### A table of crystals that contain germanium with their maximum lasting d-shell moment, maximum instantaneous d-shell moment and Sommerfeld coefficient

Calculations with PBEsol+DMFT in w2dynamics give the maximum lasting d-shell moment, maximum instantaneous d-shell moment and Sommerfeld coefficient for the 18 crystals that contain germanium in the table below. The atomic positions and cell shapes come from an earlier relaxation with r2SCAN. DMFT describes the paramagnet at 600 K.

| crystal | max. lasting moment of a d shell (μB) | max. instantaneous moment of a d shell (μB) | Sommerfeld coefficient γ (mJ/(K²·mol of atoms)) |
|---|---|---|---|
| FeGePb (P4/mbm) | 1.69 | 2.283 | 20.1 |
| VGeS4 (I4_1md) | 0.65 | 1.842 | 1.9 |
| VGe (P2_13) | 0.19 | 1.911 | 1.6 |
| Sc2Al4FeGe2 (I4/mmm) | 0.18 | 1.600 | 1.2 |
| CoGe (P2_13) | 0.12 | 1.360 | 0.8 |
| TiTaGe (I4/mmm) | 0.12 | 1.626 | 1.4 |
| TiGe2 (P6_222) | 0.12 | 1.638 | 1.2 |
| ZrTiSi3Ge (C2) | 0.11 | 1.620 | 0.9 |
| Co3PdSi3Ge (R3) | 0.10 | 1.336 | 1.3 |
| Co2SiGe3 (Pn-3m) | 0.05 | 1.308 | 0.7 |
| CoSiGe (P4/nmm) | 0.04 | 1.297 | 1.1 |
| HfTiSi3Ge (C2) | 0.04 | 1.621 | 0.9 |
| SrRhGe3 (I4mm) | 0.04 | 1.136 | 0.8 |
| NiSiGe (half-Heusler) | 0.03 | 0.985 | 0.8 |
| ScRhGe (P-62m) | 0.03 | 1.204 | 1.0 |
| HfNiGe (P6_3mc) | 0.01 | 1.012 | 0.7 |
| WMoSi2Ge2 (Cmmm) | 0.00 | 1.686 | 0.2 |
| RuGe (CsCl type) | 0.00 | 1.444 | 0.4 |

The Sommerfeld coefficient ranges from 0.2 mJ/(K²·mol of atoms) for WMoSi2Ge2 up to 20.1 mJ/(K²·mol of atoms) for FeGePb. As a rule of thumb, a larger Sommerfeld coefficient goes with a larger maximum lasting d-shell moment in this table, with some exceptions. One exception: CoSiGe has a larger Sommerfeld coefficient than CoGe (1.1 mJ/(K²·mol of atoms) against 0.8 mJ/(K²·mol of atoms)), while its maximum lasting d-shell moment is smaller (0.04 μB against 0.12 μB).